### Numerical results for crystals of space group Imm2 that contain carbon: lattice parameter a and density of states near the Fermi level

This table contains 11 crystals of space group Imm2 that contain carbon. For each, the lattice parameter a and density of states near the Fermi level were calculated with PBE in CP2K.

| crystal | a (Å) | DOS within 0.2 eV of the Fermi level (states/eV per atom) |
|---|---|---|
| Ta2CN | 3.00 | 0.52 |
| Nb2CN | 3.02 | 0.51 |
| Ti2MoCN2 | 3.04 | 0.42 |
| MoSi2C3 | 3.05 | 0.46 |
| NbSi4SnC4 | 3.09 | 0.37 |
| TaSi2Ge2C | 3.13 | 0.32 |
| Si4SnPbC4 | 3.16 | 0.17 |
| HfSi2Ge2C | 3.18 | 0.32 |
| Si2C | 3.22 | 0.13 |
| Si7C3 | 3.30 | 0.13 |
| Ge5C | 3.80 | 0.07 |

As a tendency, the crystals with the larger lattice parameters a have the lower densities of states near the Fermi level. Compared with Ti2MoCN2, MoSi2C3 has a larger lattice parameter a (3.05 Å against 3.04 Å) but a density of states near the Fermi level that is higher (0.46 states/eV per atom against 0.42 states/eV per atom). This pair runs against the tendency. Averaged over the 3 crystals that contain germanium, the lattice parameter a is 3.37 Å. For the remaining crystals it is 3.11 Å. Of all entries, Ge5C has the largest lattice parameter a (3.80 Å) and Ta2CN the smallest lattice parameter a (3.00 Å).